### A comparison of density and lattice parameter a for crystals with the Heusler structure

This table gives calculated values of the density and lattice parameter a for 11 crystals with the Heusler structure, with every calculation done in GPAW 26.7.0 at the PBE level.

```
crystal  density (g/cm³)   a (Å)
Li2LaCd             4.71  7.2071
Zn2GaSi             5.66  6.4507
VAlFe2              6.73  5.7187
MnNi2Si             7.18  5.7013
LiAg2Sb             7.38  6.7672
FeCo2Si             7.48  5.6379
LiAl2Ir             7.59  6.0494
AlNi2Mo             7.74  5.9080
TiFe2Sn             8.38  6.0413
Al2CoAu             9.13  6.0850
LiZn2Au             9.18  6.2319
```

Of all the crystals in the table, Li2LaCd has the largest lattice parameter a at 7.2071 Å, while FeCo2Si has the smallest lattice parameter a at 5.6379 Å. There is no clear link between the lattice parameter a and the density in the data collected here.